Table of formation energy and mean nearest-neighbour distance for crystals that contain cadmium

Below you'll find 12 crystals that contain cadmium with their formation energy and mean nearest-neighbour distance. These are calculated values. The method was PET-OMat-S, run in UPET 0.3.1.

| crystal | structure | formation energy (eV/atom) | mean nearest-neighbour distance (Å) |
|---|---|---|---|
| ZnCdSeS | Pm | −0.6827 | 2.4528 |
| Zn4CdSe5 | R3m | −0.6789 | 2.4985 |
| Cd4SeS3 | Cm | −0.6377 | 2.5858 |
| Cd5Se2S3 | Cm | −0.6341 | 2.5938 |
| In2CdS4 | Ama2 | −0.5842 | 2.4893 |
| Zn2CdHgSe4 | P-42m | −0.5445 | 2.5512 |
| Cd2TeS | Cm | −0.5184 | 2.6571 |
| Cd2Hg2SeS3 | Pmm2 | −0.3839 | 2.5951 |
| CdHgTeSe | R3m | −0.3556 | 2.7538 |
| CdHg3S4 | P3m1 | −0.2536 | 2.5882 |
| Cd4Pt3 | C2/m | −0.2054 | 2.7395 |
| YCd3Si2 | P6/mmm | 0.1104 | 2.9183 |

Crystals with a higher formation energy mostly have a larger mean nearest-neighbour distance as well. It is a tendency, not a strict rule. Against this, CdHg3S4 has a higher formation energy than Cd2TeS (−0.2536 eV/atom against −0.5184 eV/atom). Its mean nearest-neighbour distance, 2.5882 Å, is smaller than that of Cd2TeS, 2.6571 Å. Likewise, In2CdS4 and Cd4SeS3 do not follow it. For formation energy, In2CdS4 comes out at −0.5842 eV/atom and Cd4SeS3 at −0.6377 eV/atom, so In2CdS4 has the higher formation energy. For mean nearest-neighbour distance, In2CdS4 gives 2.4893 Å and Cd4SeS3 gives 2.5858 Å, so the mean nearest-neighbour distance of In2CdS4 is smaller. 7 crystals in the table contain selenium. Their mean formation energy is −0.5596 eV/atom, against −0.2902 eV/atom for the others. For formation energy, YCd3Si2 is at the top with 0.1104 eV/atom. ZnCdSeS is at the bottom with −0.6827 eV/atom.